### A table of change in volume per atom and distance to the site's neighbours for point defects in crystals that contain tin

For 8 point defects in crystals that contain tin, the change in volume per atom and distance to the site's neighbours were calculated with PET-OMat-S using UPET, and the results are given below.

```
crystal     crystal structure                      defect  change in volume (%)  mean distance to neighbours (Å)
Cu2AgSn                  Amm2                      25% As                 -0.84                           2.8971
Ge2SnTe2Se               P3m1  Ga-doped, cell of 24 atoms                 -0.68                           2.9321
Sn                    diamond                    12.5% Fe                 -7.34                           2.5972
ScSn2                I4_1/amd                      25% Hf                 -0.72                           3.2599
Cu5AgSn2                 Amm2                      10% Au                  3.61                           2.8544
Si6SnC7                   R3m                     14.3% P                  8.37                           2.2432
Cu2ZnSnS4                 I-4  Be-doped, cell of 32 atoms                 -3.66                           2.1491
Si4Ge7Sn                 P3m1  Al-doped, cell of 36 atoms                  0.38                           2.5659
```

ScSn2 with 25% Hf has the largest distance to the site's neighbours in the table, 3.2599 Å, and Be-doped Cu2ZnSnS4 has the smallest, 2.1491 Å. For these crystals, knowing the change in volume per atom says little about the distance to the site's neighbours.